For 6 crystals that contain iridium, we calculated the minimum direct gap and bulk modulus with r2SCAN in the unnamed plane-wave code, and the results are collected below. No calculation is needed for the mean atomic mass, which is fixed by the chemical formula.

```
crystal   structure  mean atomic mass (u)  minimum direct gap (eV)  bulk modulus (GPa)
IrSb3          Im-3                139.38                    0.358              108.26
HfMnIrGe      F-43m                124.57                    0.487              220.77
IrAs3          Im-3                104.25                    0.391              143.45
ZrMnIrGe      F-43m                102.75                    0.833              211.32
TiMnIrGe      F-43m                 91.91                    0.845              239.36
IrP3           Im-3                 71.29                    0.661              183.44
```

The bulk modulus is highest for TiMnIrGe and lowest for IrSb3, at 239.36 GPa and 108.26 GPa respectively. On the whole, crystals with a higher bulk modulus also have a larger minimum direct gap, though the trend is not strict. This does not hold for HfMnIrGe and ZrMnIrGe. The bulk modulus of HfMnIrGe is higher (220.77 GPa against 211.32 GPa), but its minimum direct gap of 0.487 eV is smaller than the 0.833 eV of ZrMnIrGe. Replacing one element by the one below it in its group gives the series TiMnIrGe 239.36 GPa, ZrMnIrGe 211.32 GPa, HfMnIrGe 220.77 GPa, and the bulk modulus follows no consistent direction.